# Table of volume per atom and formation energy for crystals that contain samarium

The data set covers 8 crystals that contain samarium. For each crystal it gives volume per atom and formation energy, calculated with PBE using VASP.

| crystal | structure | volume per atom (Å³) | formation energy (eV/atom) |
|---|---|---|---|
| Sm3MnGaS7 | P6_3 | 21.7 | -1.84 |
| Sm2NiPtP2 | Pmc2_1 | 19.0 | -1.27 |
| SmMn6Sn6 | P6/mmm | 18.0 | -0.12 |
| Sm2Ni2Pt6P | Amm2 | 17.3 | -0.85 |
| Sm2Fe6Si3 | Amm2 | 15.5 | -0.34 |
| SmCr9Ga4C | I4/mcm | 14.0 | -0.02 |
| Sm2Cr17C3 | R-3m | 12.7 | 0.04 |
| SmNi10Si2 | P4/nmm | 12.1 | -0.42 |

The formation energies mostly run against the volumes per atom. A crystal with a larger volume per atom usually has a lower formation energy. SmMn6Sn6 and SmNi10Si2 are one exception to this. The volume per atom of SmMn6Sn6 is larger (18.0 Å³ against 12.1 Å³). Its formation energy is higher (-0.12 eV/atom against -0.42 eV/atom). The volume per atom ranges from 12.1 Å³ for SmNi10Si2 to 21.7 Å³ for Sm3MnGaS7.